**Computed work function and maximum atomic spin moment for a set of films that contain iron**

This table gives work function and maximum atomic spin moment for 11 films that contain iron. The values are not measured. They were calculated with PW91, using SIESTA. The crystal structures were relaxed beforehand with a different method, PBEsol.

```
crystal	crystal structure	film	work function (eV)	max. spin moment of an atom (μB)
Fe2TeSe(11-20)	P-6m2	5.8 Å	4.51	2.0
FeGe(001)	P2_13	4.6 Å	4.50	2.2
CsFe2As2(101)	I4/mmm	3.6 Å	3.80	2.3
FeCo2(0001)	–	12 Å, Co at the surface	4.87	2.5
FeMo2(11-20)	CdI2 type	8.7 Å	4.31	2.6
Fe3Co(110)	P4/mmm	4.0 Å	4.55	2.7
InFeCo2(110)	Heusler	6.2 Å	4.38	2.9
Fe3Pt(111)	Cu3Au type	8.5 Å	4.66	2.9
FeCoNi2(110)	Pmmm	4.0 Å	4.87	2.9
FeNi3(100)	Pmmn	6.0 Å	4.93	2.9
MnFeNiPd(110)	P4mm	5.7 Å	4.29	4.2
```

In this table, the maximum atomic spin moment and the work function show no clear relation. The mean maximum atomic spin moment is 3.3 μB for the 3 crystals that contain nickel and 2.5 μB for the crystals that do not. Of all crystals in the table, MnFeNiPd(110) has the largest maximum atomic spin moment and Fe2TeSe(11-20) the smallest.